We calculate the lattice parameter c, bulk modulus and shear modulus of 6 crystals of space group Fmm2 that contain lead with PET-OMAD-S in UPET and collect the values in the table below. Unlike the other columns, the mean atomic mass follows directly from the formula.

| crystal | c (Å) | mean atomic mass (u) | bulk modulus (GPa) | shear modulus (GPa) |
|---|---|---|---|---|
| Si2Ge4SnPb | 11.79 | 84 | 56.84 | 28.46 |
| Si3Ge2Sn2Pb | 11.90 | 84 | 56.28 | 26.48 |
| Si3Pb | 10.38 | 73 | 58.63 | 25.30 |
| Si2Ge2Sn3Pb | 12.36 | 96 | 50.95 | 20.40 |
| SiGe2Sn2Pb3 | 12.61 | 129 | 41.59 | 17.48 |
| Pb8Te7Se | 15.41 | 164 | 38.86 | 14.28 |

Crystals with a higher shear modulus mostly have a higher bulk modulus as well. Compare Si2Ge4SnPb with Si3Pb: Si2Ge4SnPb has the higher shear modulus (28.46 GPa versus 25.30 GPa) but the lower bulk modulus (56.84 GPa versus 58.63 GPa). Whether every one of these crystals can be made remains open, since calculations of this kind do not show it. Some exist only on paper.